Here we look at 13 crystals that contain silicon. For each one the table gives density and elastic constant C11, calculated with PBEsol using SIESTA.

| crystal | density (g/cm³) | C11 (GPa) |
|---|---|---|
| HfWSi (half-Heusler) | 11.271 | 145 |
| WSi2 (I4/mmm) | 9.896 | 436 |
| HfCoSi (half-Heusler) | 9.369 | 268 |
| SiGePb6O2 (P4/mmm) | 9.337 | 110 |
| RhSi (P2_13) | 8.455 | 359 |
| Si3Pb (P-4m2) | 4.944 | 120 |
| Si2Ge3Sn3 (P3m1) | 4.889 | 109 |
| SiO2 (rutile) | 4.209 | 409 |
| Si5Pb (P3m1) | 4.169 | 120 |
| Si3Sn (R3m) | 3.570 | 141 |
| Si3Ge (R3m) | 3.113 | 169 |
| Ca6SiGeO2 (P4/mmm) | 3.037 | 138 |
| Ca3SiO (Pm-3m) | 2.691 | 142 |

WSi2 has the highest elastic constant C11 in the table, 436 GPa. At the other end, Si2Ge3Sn3 has the lowest elastic constant C11, 109 GPa. The elastic constant C11 and the density show no clear relation in this table. A useful pair is SiGePb6O2 and Si2Ge3Sn3. Their elastic constant C11 is almost equal (110 GPa and 109 GPa), but the density is 9.337 g/cm³ for SiGePb6O2 and 4.889 g/cm³ for Si2Ge3Sn3. Averaged over the 3 crystals that contain lead, the elastic constant C11 is 117 GPa. Averaged over all other crystals, it is 232 GPa.